## Computed band gaps across crystals of three elements

This table covers 7 crystals of three elements. Their band gaps come from TASK calculations run in VASP. The crystal structures were relaxed beforehand with HSE06+D3. The mean atomic mass comes from the chemical formula, not from the calculations.

| crystal | structure | mean atomic mass (u) | band gap (eV) |
|---|---|---|---|
| Bi4Sb2Se3 | P-3m1 | 146.26 | 0.91 |
| Bi4As2Se3 | P-3m1 | 135.85 | 1.05 |
| Bi4P2Se3 | P-3m1 | 126.09 | 1.05 |
| Sb2TeSe2 | R-3m | 105.81 | 0.89 |
| HfW2O8 | P-3m1 | 61.29 | 4.88 |
| TeH3C4 | P2_1/c | 22.33 | 2.62 |
| PNF2 | Cmc2_1 | 20.74 | 7.63 |

PNF2 has the largest band gap, 7.63 eV, while Sb2TeSe2 has the smallest, 0.89 eV. As the band gap increases, the mean atomic mass mostly decreases. The tendency fails for Bi4As2Se3 and Sb2TeSe2. Although Bi4As2Se3 has the larger band gap, 1.05 eV against 0.89 eV, its mean atomic mass of 135.85 u is higher than the 105.81 u of Sb2TeSe2. Averaged over the 4 crystals that contain selenium, the band gap is 0.98 eV, against 5.04 eV for the rest.